# Crystals that contain mercury: calculated net spin moment per atom and volume per atom

For 11 crystals that contain mercury we calculated the net spin moment per atom and volume per atom with PBE+U, using VASP 6.6.1. The results are collected in the table below. Unlike the other columns, the mean atomic mass needs no calculation, since the formula alone determines it.

```
crystal,net moment per atom (μB),mean atomic mass (u),volume per atom (Å³)
Cr2HgP2O8 (Fddd),0.000,38.0,12.89
Nb2CoHg2O8 (C2/c),0.231,59.5,13.15
Co3HgOF6 (Cmc2_1),0.000,46.1,12.39
Ba2Ni7Hg3O14 (C2/m),0.153,58.1,13.17
Gd8CoHg3 (P6_3mc),4.916,159.9,27.80
MnFeHgO4 (Pc),0.000,53.6,12.26
NaCrHgF6 (P4_2nm),0.333,43.3,14.67
EuCd2Hg2 (P4_2/mnm),1.455,155.6,27.32
Ni2Hg2OF6 (Fd-3m),0.000,59.0,13.19
MnHg2F4 (Pbam),0.000,76.0,17.74
MnHgO2 (P6_3/mmc),0.857,71.9,14.54
```

With almost equal volume per atom, 27.80 Å³ for Gd8CoHg3 and 27.32 Å³ for EuCd2Hg2, the two crystals still differ clearly in net spin moment per atom, at 4.916 μB and 1.455 μB. In most rows, a larger volume per atom is paired with a larger net spin moment per atom. Treat this as a tendency, not a rule. A counterexample: MnHg2F4 (volume per atom 17.74 Å³, net spin moment per atom 0.000 μB) and Nb2CoHg2O8 (volume per atom 13.15 Å³, net spin moment per atom 0.231 μB). The volume per atom of MnHg2F4 is larger, yet its net spin moment per atom is smaller. Group the rows into the 7 crystals that contain oxygen and the rest. The first group has a mean net spin moment per atom of 0.177 μB, the second a mean of 1.676 μB.